## Computed Poisson's ratio, longitudinal speed of sound and transverse speed of sound for crystals of space group P2/m

The following table summarizes the Poisson's ratio, longitudinal speed of sound and transverse speed of sound calculated for 8 crystals of space group P2/m, where every calculation used EAM in LAMMPS.

| crystal | Poisson's ratio | longitudinal speed of sound (km/s) | transverse speed of sound (km/s) |
|---|---|---|---|
| FeNi2 | 0.29 | 7.1 | 3.87 |
| Al5Cu | 0.33 | 6.4 | 3.21 |
| FeCo2Ni | 0.34 | 5.3 | 2.60 |
| FeCo2Pd | 0.35 | 5.0 | 2.38 |
| TaW3 | 0.30 | 4.9 | 2.64 |
| AgW3 | 0.31 | 4.9 | 2.57 |
| FeCo2Pt | 0.38 | 4.4 | 1.94 |
| NiCu2Au | 0.38 | 3.5 | 1.52 |

Across the table, the transverse speed of sound generally follows the longitudinal speed of sound: where the longitudinal speed of sound is higher, the transverse speed of sound is usually higher too. This trend does not hold for every pair, however. Of FeCo2Pd and TaW3, FeCo2Pd has the higher longitudinal speed of sound (5.0 km/s against 4.9 km/s), yet its transverse speed of sound (2.38 km/s) is lower than that of TaW3 (2.64 km/s). In the series FeCo2Ni 5.3 km/s, FeCo2Pd 5.0 km/s, FeCo2Pt 4.4 km/s, in which a single element is replaced by the next one down its group, the longitudinal speed of sound decreases at each step. Among the crystals in the table, FeNi2 has the highest longitudinal speed of sound (7.1 km/s), whereas NiCu2Au has the lowest (3.5 km/s).